For 9 bromine-doped crystals that contain oxygen the maximum gap near the Fermi level, distance to the site's neighbours and change in volume per atom were computed with r2SCAN, using the unnamed code, and the results are listed below.

| crystal | crystal structure | defect | max. gap near the Fermi level (eV) | mean distance to neighbours (Å) | change in volume (%) |
|---|---|---|---|---|---|
| Ba4Zr3O10 | I4/mmm | Br-doped, cell of 34 atoms | 3.670 | 2.880 | 4.64 |
| GeO2 | P4_12_12 | Br-doped, cell of 24 atoms | 1.961 | 2.659 | 17.67 |
| Lu2TaNbO8 | P2 | Br-doped, cell of 24 atoms | 3.212 | 2.566 | 12.62 |
| BaZrO3 | cubic perovskite | Br-doped, cell of 40 atoms | 3.522 | 2.519 | 3.32 |
| SnO2 | Pbcn | Br-doped, cell of 24 atoms | 1.028 | 2.517 | 8.43 |
| TiO2 | I4_1/amd | Br-doped, cell of 30 atoms | 2.473 | 2.475 | 4.52 |
| SiO2 | I-42d | Br-doped, cell of 24 atoms | 3.333 | 2.419 | 7.94 |
| CrIn2TeO8 | Cmmm | Br-doped, cell of 24 atoms | 0.748 | 2.322 | 5.50 |
| NiO | rock salt | Br-doped, cell of 32 atoms | 0.346 | 2.317 | 5.44 |

The maximum gap near the Fermi level is largest for Br-doped Ba4Zr3O10, with 3.670 eV, and smallest for Br-doped NiO, with 0.346 eV. In most cases, a crystal whose distance to the site's neighbours is larger also has a maximum gap near the Fermi level that is larger.

An example that does not fit is Br-doped GeO2 against Br-doped SiO2: 2.659 Å against 2.419 Å in distance to the site's neighbours, but 1.961 eV against 3.333 eV in maximum gap near the Fermi level, so the maximum gap near the Fermi level of Br-doped GeO2 is smaller. Br-doped BaZrO3 and Br-doped SnO2 have nearly the same distance to the site's neighbours (2.519 Å and 2.517 Å), but their maximum gaps near the Fermi level differ clearly, at 3.522 eV and 1.028 eV.